## Chlorine-doped crystals: maximum gap near the Fermi level and distance to the site's neighbours

For 8 chlorine-doped crystals, maximum gap near the Fermi level and distance to the site's neighbours were computed with PBEsol, using VASP, and are collected below.

```
crystal      crystal structure                      defect  max. gap near the Fermi level (eV)  mean distance to neighbours (Å)
Mg2Zn4Te3S3               P3m1  Cl-doped, cell of 36 atoms                               0.443                            2.663
SnS2                  I4_1/amd  Cl-doped, cell of 24 atoms                               0.991                            2.762
CdS                   wurtzite  Cl-doped, cell of 36 atoms                               1.034                            2.763
MgZnSe2                   P3m1  Cl-doped, cell of 36 atoms                               1.517                            2.667
MgZnO2                    C2/m  Cl-doped, cell of 36 atoms                               1.826                            2.376
Al2GaInO6                   Cm  Cl-doped, cell of 30 atoms                               2.336                            2.479
ScTaO4                   I-4m2  Cl-doped, cell of 30 atoms                               2.852                            2.502
MgSiO3                    C2/m  Cl-doped, cell of 30 atoms                               2.894                            2.228
```

Cl-doped CdS has the largest distance to the site's neighbours of the set, 2.763 Å, while the smallest distance to the site's neighbours is that of Cl-doped MgSiO3, 2.228 Å. Set side by side, maximum gap near the Fermi level and distance to the site's neighbours mostly run against each other, a larger maximum gap near the Fermi level going with a smaller distance to the site's neighbours. Not every pair follows the tendency. The maximum gap near the Fermi level of Cl-doped CdS is larger than that of Cl-doped Mg2Zn4Te3S3 (1.034 eV versus 0.443 eV), while its distance to the site's neighbours of 2.763 Å is larger than the 2.663 Å of Cl-doped Mg2Zn4Te3S3. Also off the trend are Cl-doped ScTaO4 and Cl-doped MgZnO2. The maximum gap near the Fermi level of Cl-doped ScTaO4 is larger (2.852 eV against 1.826 eV), while its distance to the site's neighbours is larger than that of Cl-doped MgZnO2 (2.502 Å against 2.376 Å).